For this exercise we took 12 crystals that contain germanium and calculated their densities of states near the Fermi level with WC, using Elk. The results are in the table. Before these calculations, the crystal structures had been relaxed with r2SCAN. The mean atomic mass in the table was not a result of the calculations. It followed directly from the chemical formula.

| crystal | structure | DOS within 0.2 eV of the Fermi level (states/eV per atom) | mean atomic mass (u) |
|---|---|---|---|
| LiGa2Ge | Heusler | 0.590 | 54.75 |
| LiPd2Ge | Heusler | 0.452 | 73.10 |
| HfTa3Si2Ge2 | Pm | 0.544 | 115.35 |
| TaWGe | P4/nmm | 0.682 | 145.81 |
| Ta3Ge | Pm-3n | 1.093 | 153.87 |
| LiIn2Ge | Heusler | 0.534 | 77.30 |
| TaVGe | P4/nmm | 0.599 | 101.51 |
| GeC | rock salt | 0.429 | 42.32 |
| HfTi3Si2Ge2 | Pm | 0.313 | 65.44 |
| Zn2Ge | antifluorite | 0.217 | 67.80 |
| Be2Ge | antifluorite | 0.099 | 30.22 |
| MgIr2Ge | Heusler | 0.318 | 120.34 |

When we sorted the crystals by density of states near the Fermi level, the mean atomic mass mostly rose along with it: where the density of states near the Fermi level was higher, the mean atomic mass was usually higher too. The trend did not hold for every pair. LiGa2Ge had the higher density of states near the Fermi level (0.590 states/eV per atom against 0.318 states/eV per atom), yet its mean atomic mass (54.75 u) was lower than that of MgIr2Ge (120.34 u). Two crystals with nearly equal density of states near the Fermi level were HfTi3Si2Ge2 and MgIr2Ge (0.313 states/eV per atom and 0.318 states/eV per atom). Even so, the mean atomic mass of HfTi3Si2Ge2 was 65.44 u and that of MgIr2Ge was 120.34 u.